Computed change in volume per atom and distance to the site's neighbours for a set of point defects in crystals that contain palladium

The following table holds the change in volume per atom and distance to the site's neighbours of 13 point defects in crystals that contain palladium. The values come from calculations in the unnamed code with r2SCAN.

<table>
<tr><th>crystal</th><th>crystal structure</th><th>defect</th><th>change in volume (%)</th><th>mean distance to neighbours (Å)</th></tr>
<tr><td>Co2NiPdGe4</td><td>Pm</td><td>12.5% Cu</td><td>0.4</td><td>2.4512</td></tr>
<tr><td>PdSe2</td><td>Pa-3</td><td>As-doped, cell of 24 atoms</td><td>−0.6</td><td>2.5122</td></tr>
<tr><td>PdS</td><td>P4_2/m</td><td>In-doped, cell of 32 atoms</td><td>2.3</td><td>2.5806</td></tr>
<tr><td>NiPdSi2</td><td>Pmn2_1</td><td>Ag-doped, cell of 32 atoms</td><td>0.8</td><td>2.6277</td></tr>
<tr><td>ScPdSb</td><td>half-Heusler</td><td>Ti-doped, cell of 24 atoms</td><td>−0.9</td><td>2.6849</td></tr>
<tr><td>Mg4Pd3</td><td>R-3</td><td>Cu-doped, cell of 28 atoms</td><td>−0.1</td><td>2.9510</td></tr>
<tr><td>In7Pd3</td><td>Im-3m</td><td>Ni-doped, cell of 40 atoms</td><td>−0.8</td><td>2.7281</td></tr>
<tr><td>AgPdF6</td><td>P-1</td><td>O-doped, cell of 48 atoms</td><td>−0.8</td><td>1.8634</td></tr>
<tr><td>Ni3Pd2Pt3Si4</td><td>Pm</td><td>Ga-doped, cell of 24 atoms</td><td>0.7</td><td>2.4851</td></tr>
<tr><td>LaPd2Ge2</td><td>I4/mmm</td><td>Sr-doped, cell of 25 atoms</td><td>0.4</td><td>3.3609</td></tr>
<tr><td>Au2PdSn3</td><td>R-3c</td><td>8.33% Ga</td><td>−1.4</td><td>2.7101</td></tr>
<tr><td>MnPd</td><td>CsCl type</td><td>Li-doped, cell of 32 atoms</td><td>0.0</td><td>2.7041</td></tr>
<tr><td>Cu3Pd</td><td>Cu3Au type</td><td>16.7% Au</td><td>6.7</td><td>2.6570</td></tr>
</table>

- In this set, the change in volume per atom does not follow the distance to the site's neighbours in any clear way.
- For Ag-doped NiPdSi2 and Cu3Pd with 16.7% Au, the distance to the site's neighbours nearly coincides (2.6277 Å, 2.6570 Å), while the change in volume per atom separates them (0.8 %, 6.7 %).
- The distance to the site's neighbours is largest for Sr-doped LaPd2Ge2, at 3.3609 Å, and smallest for O-doped AgPdF6, at 1.8634 Å.